Computed formation energy, volume per atom and maximum atomic spin moment for crystals of space group R-3m

The table lists the formation energy, volume per atom and maximum atomic spin moment of 16 crystals of space group R-3m, calculated with PBE in VASP 6.6.1. The mean atomic mass followed directly from the chemical formula.

```
crystal      formation energy (eV/atom)  volume per atom (Å³)  max. spin moment of an atom (μB)  mean atomic mass (u)
CuCrO2                            −1.44                  11.2                              2.84                  36.9
CrAgO2                            −1.36                  12.3                              2.82                  48.0
Ba3Cr2O8                          −2.54                  16.1                              0.89                  49.5
Y2Al3Fe                           −0.42                  19.3                              2.21                  52.4
GaFe4Co8Si3                       −0.33                  11.3                              2.84                  53.1
Lu2V17C3                          −0.10                  14.1                              0.00                  56.9
Mn4Co11Ge5                        −0.21                  11.7                              3.08                  61.6
ZrV2Cu9                            0.13                  13.6                              2.19                  63.8
Y4Fe3Rh6Si5                       −0.84                  15.8                              0.99                  71.2
V6GaSn4                            0.09                  17.9                              0.00                  77.3
Fe2Rh8As3P2                       −0.44                  14.8                              1.63                  81.4
CoAg                               0.43                  14.6                              1.82                  83.4
V3BiSb                            −0.01                  18.9                              0.00                  96.7
Ta5V2Fe6                          −0.16                  14.0                              1.36                 103.2
Ta11V2Co13                        −0.24                  13.7                              1.19                 109.9
Rb4NiAu6Si2                       −0.28                  26.1                              0.00                 126.0
```

- A larger volume per atom tended to go with a smaller maximum atomic spin moment.
- One exception was Y2Al3Fe: its volume per atom was larger than that of Lu2V17C3 (19.3 Å³ against 14.1 Å³), yet its maximum atomic spin moment was larger (2.21 μB against 0.00 μB).
- Lu2V17C3 and Ta5V2Fe6 had nearly the same volume per atom, 14.1 Å³ and 14.0 Å³, but clearly different maximum atomic spin moment: 0.00 μB against 1.36 μB.